**Crystals of space group Cm: calculated band gaps**

Below we give the band gaps for 15 crystals of space group Cm, as calculated with HSE06@PBE in GPAW 26.7.0. The geometries stem from an earlier relaxation at the r2SCAN level. Unlike the other columns, the mean atomic mass is not a calculated result. It follows from the formula alone.

```json
[
  {"crystal": "BeCd5SeS5", "band gap (eV)": 2.083, "mean atomic mass (u)": 68},
  {"crystal": "Mg2ZnCd2O5", "band gap (eV)": 2.381, "mean atomic mass (u)": 42},
  {"crystal": "GePbSb2TeSe4", "band gap (eV)": 0.435, "mean atomic mass (u)": 107},
  {"crystal": "Zr2Si2SO7", "band gap (eV)": 4.440, "mean atomic mass (u)": 32},
  {"crystal": "Si4PbC5", "band gap (eV)": 1.632, "mean atomic mass (u)": 38},
  {"crystal": "Al3In2As4P", "band gap (eV)": 1.754, "mean atomic mass (u)": 64},
  {"crystal": "InB5N6", "band gap (eV)": 1.882, "mean atomic mass (u)": 21},
  {"crystal": "Al3GaIn2Sb5As", "band gap (eV)": 0.829, "mean atomic mass (u)": 89},
  {"crystal": "HgPb3Se2S2", "band gap (eV)": 0.928, "mean atomic mass (u)": 131},
  {"crystal": "ZnBeCdHgS4", "band gap (eV)": 1.769, "mean atomic mass (u)": 64},
  {"crystal": "Al5GaP4N2", "band gap (eV)": 1.026, "mean atomic mass (u)": 30},
  {"crystal": "Cd3HgSe2S2", "band gap (eV)": 1.157, "mean atomic mass (u)": 95},
  {"crystal": "Y2Al3BN6", "band gap (eV)": 3.214, "mean atomic mass (u)": 29},
  {"crystal": "Cd2HgSeS2", "band gap (eV)": 1.148, "mean atomic mass (u)": 95},
  {"crystal": "Ga6As5P", "band gap (eV)": 1.448, "mean atomic mass (u)": 69}
]
```

A higher mean atomic mass mostly goes with a smaller band gap in this set. The trend does not hold for BeCd5SeS5 and Al5GaP4N2. Although the mean atomic mass of BeCd5SeS5 is higher (68 u against 30 u), its band gap is larger (2.083 eV against 1.026 eV). We split the table into the 3 crystals that contain lead and the others. Their mean band gap is 0.998 eV and 1.928 eV, respectively.